I calculated degree of spin polarisation near the Fermi level and net spin moment per atom for 10 crystals that contain iron with r2SCAN+rVV10, using VASP 6.6.1. The results are collected in the table below. The crystal structures were relaxed beforehand with PBEsol. Some of these crystals exist only on paper, and calculations like these do not show whether they can all be made.

| crystal | degree of spin polarisation (%) | net moment per atom (μB) |
|---|---|---|
| FeNiB2 (Imma) | 33 | 0.24 |
| FeNiB2 (Amm2) | 16 | 0.36 |
| FeRuBi2O6 (R3) | 2 | 0.49 |
| TiFePd6 (P4/mmm) | 21 | 0.58 |
| BiFeO3 (R3m) | 40 | 0.90 |
| FeCoB (Fmmm) | 53 | 1.18 |
| FeCo2Ni4Pt (P-4m2) | 60 | 1.24 |
| MnFe2Pd5Pt2 (P4mm) | 44 | 1.24 |
| FeNi (WC type) | 62 | 1.69 |
| Fe4Co (I4/mmm) | 40 | 2.45 |

- The largest value of degree of spin polarisation near the Fermi level in this set, 62 %, is that of FeNi. The smallest, 2 %, is that of FeRuBi2O6.
- As a rule, the degree of spin polarisation near the Fermi level is higher where the net spin moment per atom is larger, though not in every case.
- An exception is Fe4Co: its net spin moment per atom (2.45 μB) is larger than that of FeCoB (1.18 μB), yet its degree of spin polarisation near the Fermi level (40 %) is lower than that of FeCoB (53 %).
- The mean degree of spin polarisation near the Fermi level is 51 % for the 3 crystals that contain cobalt and 31 % for those that do not.